Calculations with HSE06 in the unnamed plane-wave code provided the density, volume per atom and band gap of 8 crystals that contain titanium, which are presented in the following table. It should be added that the mean atomic mass follows from the formula alone and is not an outcome of the calculations.

| crystal | structure | density (g/cm³) | volume per atom (Å³) | mean atomic mass (u) | band gap (eV) |
|---|---|---|---|---|---|
| TiSi2 | Fddd | 4.2 | 13.869 | 34.7 | 0.00 |
| SrTiO3 | I4/mcm | 5.2 | 11.809 | 36.7 | 3.39 |
| ZrTiO4 | Pmmm | 4.9 | 11.571 | 33.8 | 3.46 |
| Ba3TiTa2O9 | P-3m1 | 8.0 | 13.329 | 64.4 | 0.00 |
| Ca2Ti2S5O | Fmm2 | 3.2 | 18.517 | 35.2 | 0.89 |
| TiSi2 | Cmcm | 4.1 | 14.004 | 34.7 | 0.00 |
| SrSc2TiO6 | P4/mmm | 4.3 | 12.390 | 32.1 | 0.92 |
| TiAl2 | Cmcm | 3.5 | 15.976 | 33.9 | 0.00 |

Of the crystals in the table, 5 contain oxygen. Their band gap averages 1.73 eV, against 0.00 eV for the others. The data suggest an inverse tendency: where the volume per atom is larger, the band gap is usually smaller. An exception is Ca2Ti2S5O. Its volume per atom (18.517 Å³) is larger than that of TiSi2 (Fddd) (13.869 Å³), yet its band gap, 0.89 eV, is larger than the 0.00 eV of TiSi2 (Fddd).